**Computed maximum atomic spin moment and gap between filled and empty levels for nitrogen-doped crystals**

Below are 9 nitrogen-doped crystals. The columns give their maximum atomic spin moment and gap between filled and empty levels. These values come from PBE calculations in SIESTA 5.4.2. All structures had been relaxed with PBEsol before this step.

```
crystal    crystal structure                     defect  max. spin moment of an atom (μB)  gap between filled and empty levels (eV)
ZnO                 wurtzite  N-doped, cell of 36 atoms                             0.339                                      0.00
InCuO2                  R-3m  N-doped, cell of 28 atoms                             0.189                                      0.00
MgS                   P6_3mc  N-doped, cell of 48 atoms                             0.541                                      0.10
Mg3GaInO6                R3m  N-doped, cell of 33 atoms                             0.740                                      0.39
NaHO                  P2_1/m  N-doped, cell of 24 atoms                             0.790                                      0.53
Nb2O5                   Pbam  N-doped, cell of 28 atoms                             0.622                                      0.90
Al2O3                   R-3c  N-doped, cell of 40 atoms                             0.646                                      1.07
AlGaO3                    R3  N-doped, cell of 40 atoms                             0.635                                      1.11
Zr2HfGeO8                I-4  N-doped, cell of 24 atoms                             0.749                                      1.14
```

Crystals with a larger gap between filled and empty levels mostly have a larger maximum atomic spin moment as well. This is a tendency, not a strict rule. An exception: N-doped AlGaO3 has a gap between filled and empty levels of 1.11 eV, above the 0.53 eV of N-doped NaHO. Its maximum atomic spin moment, 0.635 μB, is smaller than the 0.790 μB of N-doped NaHO. Compare also N-doped Nb2O5 with N-doped Mg3GaInO6. The gap between filled and empty levels is larger for N-doped Nb2O5, at 0.90 eV against 0.39 eV. The maximum atomic spin moment does not follow. For N-doped Nb2O5 it is 0.622 μB, and for N-doped Mg3GaInO6 it is 0.740 μB, so it is smaller for N-doped Nb2O5.